**Summary of computed surface energy, work function and density of states near the Fermi level for films with (001) faces that contain selenium**

Calculations with PBE, carried out in Quantum ESPRESSO 7.5, gave the surface energy, work function and density of states near the Fermi level of 10 films with (001) faces that contain selenium shown in the table.

```
crystal        crystal structure    film  surface energy (J/m²)  work function (eV)  DOS within 0.2 eV of the Fermi level (states/eV per atom)
Co3Se4(001)                 C2/m  10.7 Å                  1.021                 5.0                                                       0.85
FeCo2Se4(001)               C2/m  16.1 Å                  0.998                 4.9                                                       0.78
Cr3Se4(001)                 C2/m   5.7 Å                  0.882                 5.1                                                       0.90
TiSe(001)                   Pnma   6.3 Å                  0.775                 4.0                                                       0.97
LaSe(001)              rock salt  12.2 Å                  0.473                 2.5                                                       0.67
CoSe2(001)                  Pa-3   8.8 Å                  0.411                 4.6                                                       0.50
RhSe2(001)                  Pa-3   9.1 Å                  0.401                 4.7                                                       0.52
PdTeSe(001)                 C2/m   5.8 Å                  0.329                 4.6                                                       0.46
PdSe2(001)                  Pa-3   9.4 Å                  0.209                 4.9                                                       0.41
TeSe(001)                 P4/mmm   9.4 Å                  0.100                 4.4                                                       0.54
```

The highest density of states near the Fermi level in the set belonged to TiSe(001), at 0.97 states/eV per atom, while PdSe2(001) had the lowest density of states near the Fermi level, at 0.41 states/eV per atom. The surface energy tended to be higher where the density of states near the Fermi level was higher, with some exceptions. For TiSe(001) and Co3Se4(001), the relation was reversed: TiSe(001) had the higher density of states near the Fermi level (0.97 states/eV per atom, compared with 0.85 states/eV per atom), yet its surface energy (0.775 J/m²) was lower than that of Co3Se4(001) (1.021 J/m²).